Here we give the mean nearest-neighbour distance and Young's modulus for 9 crystals that contain lithium. These are calculated values, obtained with vdW-DF2 in SIESTA.

| crystal | mean nearest-neighbour distance (Å) | Young's modulus (GPa) |
|---|---|---|
| Li8PH2N (I-4) | 1.982 | 56.07 |
| Li4PH (I4_1/a) | 1.994 | 47.22 |
| Li4BrCl3 (Cmmm) | 2.638 | 48.55 |
| Li3Au (Fm-3m) | 2.742 | 34.85 |
| Li3Zn (Fm-3m) | 2.744 | 21.74 |
| Li3Ag (Fm-3m) | 2.793 | 24.60 |
| Li3Cd (Fm-3m) | 2.861 | 20.70 |
| LiY6In (P-6m2) | 3.444 | 45.77 |
| CaLiY6 (P-6m2) | 3.565 | 33.75 |

- Li8PH2N and CaLiY6 mark the lower and upper limits of the mean nearest-neighbour distance, with 1.982 Å and 3.565 Å respectively.
- Crystals with a larger mean nearest-neighbour distance tend to have a lower Young's modulus, though not without exceptions.
- The trend has exceptions. LiY6In has a larger mean nearest-neighbour distance than Li3Zn (3.444 Å against 2.744 Å), yet its Young's modulus, 45.77 GPa, is higher than that of Li3Zn, 21.74 GPa.